Table of mean nearest-neighbour distance, minimum optical phonon frequency and maximum zone-centre phonon frequency without LO shift for crystals of space group R3m that contain arsenic

For 8 crystals of space group R3m that contain arsenic, I computed the mean nearest-neighbour distance, minimum optical phonon frequency and maximum zone-centre phonon frequency without LO shift with CP2K at the LDA level, and the results are collected in the following table.

| crystal | mean nearest-neighbour distance (Å) | min. optical phonon at Γ (cm⁻¹) | max. phonon at Γ, no LO shift (cm⁻¹) |
|---|---|---|---|
| AsPTe2Se | 2.7306 | 62 | 302 |
| Ga2SbAs | 2.4854 | 51 | 258 |
| AlInAsP | 2.4123 | 68 | 385 |
| InBAs2 | 2.2067 | 57 | 630 |
| AlBAs2 | 2.1602 | 89 | 644 |
| GaBAs2 | 2.1563 | 84 | 651 |
| InBAsP | 2.1274 | 70 | 727 |
| GaBAsN | 1.7803 | 131 | 930 |

A larger mean nearest-neighbour distance usually goes with a lower maximum zone-centre phonon frequency without LO shift in this table. Compared with Ga2SbAs, AsPTe2Se has a larger mean nearest-neighbour distance, 2.7306 Å against 2.4854 Å. Its maximum zone-centre phonon frequency without LO shift, however, is higher: 302 cm⁻¹ for AsPTe2Se and 258 cm⁻¹ for Ga2SbAs. For AlBAs2 2.1602 Å, GaBAs2 2.1563 Å, InBAs2 2.2067 Å, which varies only one element down a group of the periodic table, the mean nearest-neighbour distance changes direction along the way. Among these crystals, the mean nearest-neighbour distance reaches its maximum of 2.7306 Å for AsPTe2Se and its minimum of 1.7803 Å for GaBAsN.